This screening covers 11 crystals that contain tin. For each crystal, the formation energy, bulk modulus and Young's modulus were computed at the MACE-MPA-0 level using MACE 0.3.16.

```
crystal,formation energy (eV/atom),bulk modulus (GPa),Young's modulus (GPa)
Si5SnC6 (P31m),-0.0630,192.53,329.02
ZrSiGeSnO8 (Imm2),-2.3421,187.41,232.13
SiGe7Sn2C10 (C2),0.4018,179.61,250.30
Mg4SiSnO8 (C2/m),-2.5927,142.74,188.68
Ga4SnO8 (C2/m),-1.9686,136.61,162.06
CaLa2SnO6 (P2_1/c),-3.0268,123.92,149.64
NiCu4AgSn2 (Amm2),0.0222,103.76,85.97
Si3Ge2SnC2 (Cm),0.2284,92.53,90.10
Ag12Sn3Sb (Pmm2),-0.0152,65.38,50.51
SnPb4Se2S3 (I4/mmm),-0.5193,46.82,58.05
SnPb5O8 (P4_22_12),-1.3680,44.67,41.24
```

Knowing the bulk modulus of a crystal in this table does not help predict its formation energy. The formation energy of SiGe7Sn2C10 is the highest in this set, at 0.4018 eV/atom. At the other end, CaLa2SnO6 has a formation energy of -3.0268 eV/atom. Splitting the table helps here. The 5 crystals that contain oxygen average -2.2596 eV/atom in formation energy, and the rest average 0.0092 eV/atom.